For 8 crystals that contain arsenic, the band gaps were calculated with LDA. The calculations were performed with Elk, and the results are collected in the table. The crystal structures were relaxed beforehand with PBE. The mean atomic mass is given for reference and is derived from the chemical formula alone. Band gaps from LDA tend to be smaller than measured band gaps.

```
crystal            band gap (eV)  mean atomic mass (u)
InAs (wurtzite)              0.0                 94.87
LiAgSnSbAs (Pmm2)            0.0                 86.04
AlAs (rock salt)             0.0                 50.95
GaAs (wurtzite)              0.0                 72.32
RuAs2 (Pnnm)                 0.4                 83.64
K2LiAs (Cmcm)                0.5                 40.01
Al2AsP (P-4m2)               1.2                 39.96
AlAs (wurtzite)              1.6                 50.95
```

In general, a larger band gap is accompanied by a lower mean atomic mass. Counter to this tendency, the mean atomic mass of RuAs2 (83.64 u) is higher than that of AlAs (rock salt) (50.95 u), even though the band gap of RuAs2 is larger (0.4 eV vs 0.0 eV). Averaged over the 3 crystals that contain aluminium, the band gap is 0.9 eV. For the other crystals, the average is 0.2 eV.